For 12 crystals of space group P4/nmm that contain oxygen, minimum direct gap and formation energy were calculated with PBEsol in the unnamed plane-wave code and are tabulated below. Only the mean atomic mass is not a calculated quantity, as it is set by the formula.

```
crystal     mean atomic mass (u)  minimum direct gap (eV)  formation energy (eV/atom)
LaBiTe2O                  123.82                     0.77                       −1.56
LaZnPO                     62.82                     0.49                       −1.92
BaSrHfSnO6                 61.81                     2.56                       −2.85
KLaHfO4                    60.07                     3.51                       −3.13
BaSrZrHfO6                 59.07                     3.36                       −3.37
LaOF                       57.97                     4.70                       −3.89
WO3                        57.96                     0.57                       −2.20
BaSrHfTiO6                 54.73                     1.85                       −3.30
KLaZrO4                    47.60                     3.55                       −3.10
WMoO6                      46.97                     0.17                       −2.08
ZrSO                       46.43                     0.59                       −2.63
KLaTiO4                    41.41                     2.56                       −3.07
```

Crystals whose minimum direct gap is larger tend to have a lower formation energy. One case against the tendency is LaBiTe2O versus WO3: minimum direct gap 0.77 eV against 0.57 eV, but formation energy −1.56 eV/atom against −2.20 eV/atom, so the formation energy of LaBiTe2O is higher. In a further exception, the minimum direct gap of KLaZrO4 is larger than that of BaSrZrHfO6, 3.55 eV against 3.36 eV, while its formation energy is higher, −3.10 eV/atom against −3.37 eV/atom. Down the group, the formation energy falls at each step: KLaTiO4 −3.07 eV/atom, KLaZrO4 −3.10 eV/atom, KLaHfO4 −3.13 eV/atom. For the 4 entries that contain hafnium, the mean formation energy comes to −3.16 eV/atom, compared with −2.56 eV/atom for the rest. Of all entries, LaBiTe2O has the highest formation energy, at −1.56 eV/atom, and LaOF the lowest, at −3.89 eV/atom.